# Table of distance to the site's neighbours, gap between filled and empty levels and maximum atomic spin moment for a set of point defects in crystals that contain chlorine

Calculations with PBEsol in VASP 6.6.1 have now been completed for 11 point defects in crystals that contain chlorine, and the table presents the resulting distance to the site's neighbours, gap between filled and empty levels and maximum atomic spin moment.

| crystal | crystal structure | defect | mean distance to neighbours (Å) | gap between filled and empty levels (eV) | max. spin moment of an atom (μB) |
|---|---|---|---|---|---|
| KClO3 | R3m | Sr-doped, cell of 35 atoms | 2.697 | 0.00 | 0.07 |
| Cs4ZnCl6 | Im-3m | S-doped, cell of 33 atoms | 2.292 | 0.00 | 0.47 |
| AlCuCl4 | P-42c | Sn-doped, cell of 24 atoms | 2.549 | 0.00 | 0.14 |
| Ba2PCl | R-3m | S-doped, cell of 28 atoms | 3.219 | 0.00 | 0.06 |
| Na3ClO | Pm-3m | 12.5% P | 2.516 | 0.00 | 0.31 |
| PbCl2 | Pnma | In-doped, cell of 24 atoms | 2.882 | 0.21 | 0.39 |
| CaCl2 | Pnnm | 25% S | 2.783 | 0.37 | 0.48 |
| ZrHfN2Cl2 | – | In-doped, sheet, cell of 24 atoms | 2.307 | 0.46 | 0.41 |
| ScTeCl | – | 8.33% Si, sheet | 2.986 | 0.60 | 0.21 |
| K2BrCl | R-3m | O-doped, cell of 28 atoms | 2.973 | 0.62 | 0.73 |
| AlCl3 | – | 4.17% Se, sheet | 2.483 | 1.00 | 0.52 |

On the whole, gap between filled and empty levels and maximum atomic spin moment move in the same direction across the table, although individual crystals depart from this. One departure from the trend concerns ScTeCl with 8.33% Si and S-doped Cs4ZnCl6. With a gap between filled and empty levels of 0.60 eV, ScTeCl with 8.33% Si lies above S-doped Cs4ZnCl6 at 0.00 eV, but its maximum atomic spin moment, 0.21 μB, is smaller than that of S-doped Cs4ZnCl6, 0.47 μB.